# Table of change in volume per atom, maximum gap near the Fermi level and distance to the site's neighbours for silver-doped crystals

We calculate the change in volume per atom, maximum gap near the Fermi level and distance to the site's neighbours of 16 silver-doped crystals. We use PBE and run the calculations in VASP 6.6.1. The table below shows the results.

```json
[
  {"crystal": "TiSiO4", "crystal structure": "I-4", "defect": "Ag-doped, cell of 24 atoms", "change in volume (%)": -5.5, "max. gap near the Fermi level (eV)": 2.45, "mean distance to neighbours (Å)": 1.9759},
  {"crystal": "ZnCu2O4", "crystal structure": "I4_1/amd", "defect": "Ag-doped, cell of 28 atoms", "change in volume (%)": 2.8, "max. gap near the Fermi level (eV)": 0.31, "mean distance to neighbours (Å)": 2.0119},
  {"crystal": "Cs4PdPtC4", "crystal structure": "P-3m1", "defect": "Ag-doped, cell of 40 atoms", "change in volume (%)": 0.9, "max. gap near the Fermi level (eV)": 1.27, "mean distance to neighbours (Å)": 2.0290},
  {"crystal": "MgZn3O4", "crystal structure": "P3m1", "defect": "Ag-doped, cell of 32 atoms", "change in volume (%)": 1.9, "max. gap near the Fermi level (eV)": 0.77, "mean distance to neighbours (Å)": 2.2192},
  {"crystal": "MgZn2CdO4", "crystal structure": "Pm", "defect": "Ag-doped, cell of 32 atoms", "change in volume (%)": -0.4, "max. gap near the Fermi level (eV)": 0.41, "mean distance to neighbours (Å)": 2.2344},
  {"crystal": "MgZnO2", "crystal structure": "P3m1", "defect": "Ag-doped, +0.8% biaxial strain in the (0001) plane, cell of 36 atoms", "change in volume (%)": 1.4, "max. gap near the Fermi level (eV)": 1.27, "mean distance to neighbours (Å)": 2.2401},
  {"crystal": "MgZnGe2O6", "crystal structure": "R3", "defect": "Ag-doped, cell of 40 atoms", "change in volume (%)": 2.3, "max. gap near the Fermi level (eV)": 1.38, "mean distance to neighbours (Å)": 2.2645},
  {"crystal": "MgSiO3", "crystal structure": "C2/m", "defect": "Ag-doped, cell of 30 atoms", "change in volume (%)": 3.0, "max. gap near the Fermi level (eV)": 2.43, "mean distance to neighbours (Å)": 2.2670},
  {"crystal": "MgSbF5", "crystal structure": "P2_1/c", "defect": "Ag-doped, cell of 28 atoms", "change in volume (%)": 3.9, "max. gap near the Fermi level (eV)": 3.68, "mean distance to neighbours (Å)": 2.2809},
  {"crystal": "MgGeN2", "crystal structure": "R-3m", "defect": "Ag-doped, cell of 28 atoms", "change in volume (%)": 2.7, "max. gap near the Fermi level (eV)": 1.30, "mean distance to neighbours (Å)": 2.3059},
  {"crystal": "CaF2", "crystal structure": "Pnma", "defect": "Ag-doped, cell of 24 atoms", "change in volume (%)": 0.4, "max. gap near the Fermi level (eV)": 4.86, "mean distance to neighbours (Å)": 2.3612},
  {"crystal": "Lu2CdS4", "crystal structure": "spinel", "defect": "Ag-doped, cell of 28 atoms", "change in volume (%)": -0.6, "max. gap near the Fermi level (eV)": 1.22, "mean distance to neighbours (Å)": 2.5610},
  {"crystal": "MgCdSeS", "crystal structure": "P3m1", "defect": "Ag-doped, cell of 36 atoms", "change in volume (%)": -0.4, "max. gap near the Fermi level (eV)": 1.50, "mean distance to neighbours (Å)": 2.5776},
  {"crystal": "SrTi2PbO6", "crystal structure": "I4mm", "defect": "Ag-doped, cell of 40 atoms", "change in volume (%)": 3.8, "max. gap near the Fermi level (eV)": 2.01, "mean distance to neighbours (Å)": 2.6501},
  {"crystal": "Mg2Zn2HgTe5", "crystal structure": "R3m", "defect": "Ag-doped, cell of 30 atoms", "change in volume (%)": -0.6, "max. gap near the Fermi level (eV)": 0.51, "mean distance to neighbours (Å)": 2.7660},
  {"crystal": "Mg3ZnTe4", "crystal structure": "P-43m", "defect": "Ag-doped, cell of 32 atoms", "change in volume (%)": -0.4, "max. gap near the Fermi level (eV)": 1.53, "mean distance to neighbours (Å)": 2.7960}
]
```

The distance to the site's neighbours of Ag-doped Mg3ZnTe4 is 2.7960 Å. This is the largest value here. The smallest value belongs to Ag-doped TiSiO4, at 1.9759 Å. We find no clear link between the distance to the site's neighbours and the maximum gap near the Fermi level in these crystals. A similar distance to the site's neighbours does not mean a similar maximum gap near the Fermi level. Ag-doped MgSbF5 has 2.2809 Å and Ag-doped MgGeN2 has 2.3059 Å, but the maximum gap near the Fermi level is 3.68 eV for Ag-doped MgSbF5 and 1.30 eV for Ag-doped MgGeN2.